Crystals of three elements and their calculated minimum direct gap and formation energy

The following table holds 13 crystals of three elements. For each of them the minimum direct gap and formation energy were calculated with PBEsol, and the program used was Quantum ESPRESSO.

| crystal | structure | minimum direct gap (eV) | formation energy (eV/atom) |
|---|---|---|---|
| SrZrO3 | P4/mbm | 3.398 | -3.3835 |
| AlBi3O6 | R3 | 2.353 | -1.5806 |
| LiTlSe2 | I-42d | 0.842 | -0.5846 |
| MgNb2O6 | P4_2/mnm | 2.290 | -2.7898 |
| YSb5O12 | R-3m | 3.334 | -1.7019 |
| Al2GaN3 | Pmmn | 2.698 | -0.9645 |
| Nb3B3N8 | P-6 | 1.476 | -0.6265 |
| LiBrF6 | R-3 | 3.766 | -1.4538 |
| YGa3N4 | P-43m | 1.867 | -0.7032 |
| Al3B2As5 | R3m | 0.435 | -0.0694 |
| Li6I3N | P-3m1 | 2.211 | -0.9685 |
| HfSnO3 | P4mm | 1.999 | -2.5507 |
| CsPbCl3 | Amm2 | 2.074 | -1.5725 |

As a rule of thumb, a higher formation energy goes with a smaller minimum direct gap in this table, with some exceptions. One exception: Al2GaN3 has a higher formation energy than HfSnO3 (-0.9645 eV/atom against -2.5507 eV/atom), while its minimum direct gap is larger (2.698 eV against 1.999 eV). The same kind of exception appears with LiBrF6 and MgNb2O6. Here LiBrF6 is the one with the higher formation energy, -1.4538 eV/atom as opposed to -2.7898 eV/atom, yet the minimum direct gap of LiBrF6, 3.766 eV, is larger than the 2.290 eV found for MgNb2O6.